Calculated densities of crystals of space group I4/m

For 9 crystals of space group I4/m, the table gives the densities as calculated with CHGNet 0.3.0 in the chgnet package. Mean atomic masses are taken from the formulas, not from the calculations.

| crystal | mean atomic mass (u) | density (g/cm³) |
|---|---|---|
| HfRuPb2O6 | 79 | 9.79 |
| MgMoPb2O6 | 63 | 7.96 |
| BaZrO3 | 55 | 5.07 |
| Sr2CuWO6 | 52 | 6.61 |
| Sr2NiWO6 | 51 | 6.67 |
| Sr2ZrRuO6 | 46 | 5.72 |
| Sr2MgMoO6 | 39 | 5.08 |
| Ti4O5 | 30 | 4.86 |
| Li6Br3N | 30 | 2.72 |

- Crystals with a higher density tend to have a higher mean atomic mass.
- Against this tendency, Sr2NiWO6 has a higher density than BaZrO3 (6.67 g/cm³ and 5.07 g/cm³) and still a lower mean atomic mass (51 u and 55 u).
- Since density is mean atomic mass over volume per atom, the larger volume per atom of BaZrO3 (18.122 Å³, compared with 12.800 Å³ for Sr2NiWO6) outweighs its heavier atoms and makes it less dense.